I calculated the band gap and lattice parameter a of 9 crystals of space group R3 with revPBE, using SIESTA, and the values are collected below. The mean atomic mass is taken from the formula and is not an output of the calculations.

```
crystal    band gap (eV)  mean atomic mass (u)  a (Å)
Li2NbVO6             2.6                    25  5.175
Li2NbSbO6            2.2                    32  5.272
AlGa2InO6            2.2                    38  5.196
Li2TaNbO6            3.4                    38  5.255
Ni4Si3Ge             0.0                    49  6.467
Co4Si3Ge             0.0                    49  6.355
TaCr3Si4             0.0                    56  6.653
Ga2InP3              0.8                    58  6.999
Co3IrSi4             0.0                    60  6.433
```

The lattice parameter a ranges from 5.175 Å for Li2NbVO6 to 6.999 Å for Ga2InP3. The mean atomic mass and the lattice parameter a tend to go together: a higher mean atomic mass mostly comes with a larger lattice parameter a.

Co3IrSi4 and TaCr3Si4 go against this. Co3IrSi4 has the higher mean atomic mass of the two (60 u against 56 u), but its lattice parameter a of 6.433 Å is smaller than the 6.653 Å of TaCr3Si4. Split by whether they contain oxygen, the crystals give mean lattice parameters a of 5.224 Å (the 4 that do) and 6.581 Å (the rest).